**Films that contain magnesium: ionisation energy and electron affinity**

Below you'll find 15 films that contain magnesium with their ionisation energy and electron affinity. These are calculated values. The method was r2SCAN, run in VASP 6.6.1. I took structures that had already been relaxed with PBE.

```
crystal,crystal structure,film,ionisation energy (eV),electron affinity (eV)
MgHf2O5(001),Cmcm,10.5 Å,5.690,1.54
MgH2(001),rutile,15.0 Å,5.708,1.72
BaMgC2O6(11-20),R-3m,7.6 Å,6.734,2.36
SrMg2N2(11-20),P-3m1,7.3 Å,3.432,2.41
MgTiN2(001),Pnma,3.6 Å,4.816,2.58
Mg3Zn2O5(110),I4/mmm,4.3 Å,5.307,2.70
BaCaMg4N4(110),–,"11 Å, Ca at the surface",3.377,3.24
MgPbO2(100),P4/nmm,9.6 Å,5.138,3.34
Mg5CdO6(100),C2/m,4.6 Å,3.776,3.47
MgS(10-10),P6_3mc,7.0 Å,6.929,3.60
Mg3Zn3Se5S(010),Cm,18.5 Å,6.306,3.80
MgPbTeSe(11-20),R3m,6.4 Å,4.819,3.81
MgTi2O5(001),Cmcm,15.2 Å,6.412,3.86
MgO(001),Pm-3n,3.8 Å,3.913,3.89
MgGeO3(001),C2/c,10.3 Å,6.971,4.37
```

MgGeO3(001) comes out with the largest electron affinity, 4.37 eV. At the other end is MgHf2O5(001), with 1.54 eV. In this set, the ionisation energy doesn't follow the electron affinity in any clear direction. Mg3Zn3Se5S(010) and MgPbTeSe(11-20) have nearly the same electron affinity, 3.80 eV and 3.81 eV. Their ionisation energy differs clearly, 6.306 eV against 4.819 eV.